For 11 arsenic-doped crystals, the change in volume per atom and maximum gap near the Fermi level were calculated with PBEsol using GPAW and are given below.

| crystal | crystal structure | defect | change in volume (%) | max. gap near the Fermi level (eV) |
|---|---|---|---|---|
| Li8TeS3 | Pm-3m | As-doped, cell of 48 atoms | -1.271 | 2.04 |
| Si3Ge | Cm | As-doped, cell of 24 atoms | -0.348 | 0.33 |
| SiGe | R3m | As-doped, cell of 30 atoms | 0.000 | 0.28 |
| Si11Ge3 | R3m | As-doped, cell of 42 atoms | 0.084 | 0.29 |
| SiGe2 | Imma | As-doped, cell of 30 atoms | 0.221 | 0.38 |
| AlP | zinc blende | As-doped, cell of 32 atoms | 0.687 | 1.37 |
| ZnSnBi2O6 | R3 | As-doped, cell of 40 atoms | 0.710 | 3.01 |
| SrCa4S5 | R-3m | As-doped, cell of 30 atoms | 1.179 | 1.55 |
| BPO4 | I-4 | As-doped, cell of 30 atoms | 1.702 | 5.38 |
| TiC | zinc blende | As-doped, cell of 32 atoms | 3.264 | 0.25 |
| GeSn3O8 | Immm | As-doped, cell of 24 atoms | 8.406 | 0.27 |

No clear link between the change in volume per atom and the maximum gap near the Fermi level is apparent in these data. Of the crystals listed, As-doped GeSn3O8 has the largest change in volume per atom (8.406 %) and As-doped Li8TeS3 the smallest (-1.271 %).